**Table of substitution energy and distance to the site's neighbours for point defects in crystals that contain oxygen**

Below are the substitution energy and distance to the site's neighbours of 10 point defects in crystals that contain oxygen. All values were calculated with PET-OMat-S using UPET 0.3.1.

```
crystal    crystal structure                      defect  substitution energy (eV)  mean distance to neighbours (Å)
ScZnGaO4                 R3m  Cd-doped, cell of 28 atoms                      7.53                             2.31
Al2GaInO6                 Cm  Cd-doped, cell of 30 atoms                      5.88                             2.31
MgO2                    Pa-3  Bi-doped, cell of 48 atoms                      4.61                             2.36
AlGaO3                   R3c  Pb-doped, cell of 40 atoms                      4.35                             2.30
TaPO5                   C2/c  As-doped, cell of 28 atoms                      4.07                             1.71
SrCu2O3                 Cmmm  Au-doped, cell of 36 atoms                      1.50                             2.06
La2TiZnO6                R-3  Hf-doped, cell of 30 atoms                      1.11                             2.10
Zn2SiO4                I-42d   B-doped, cell of 42 atoms                      0.62                             1.53
CdSn5O6                 Pmm2  Sb-doped, cell of 24 atoms                      0.49                             2.11
MgZn2O3                 P3m1  Li-doped, cell of 48 atoms                     -0.07                             2.00
```

Where the substitution energy is higher, the distance to the site's neighbours tends to be larger too. Compared with Sb-doped CdSn5O6, As-doped TaPO5 has the higher substitution energy (4.07 eV against 0.49 eV), yet its distance to the site's neighbours, at 1.71 Å against 2.11 Å, is smaller. Of the crystals in the table, 3 contain gallium. Their mean distance to the site's neighbours is 2.31 Å, while the remaining ones average 1.98 Å.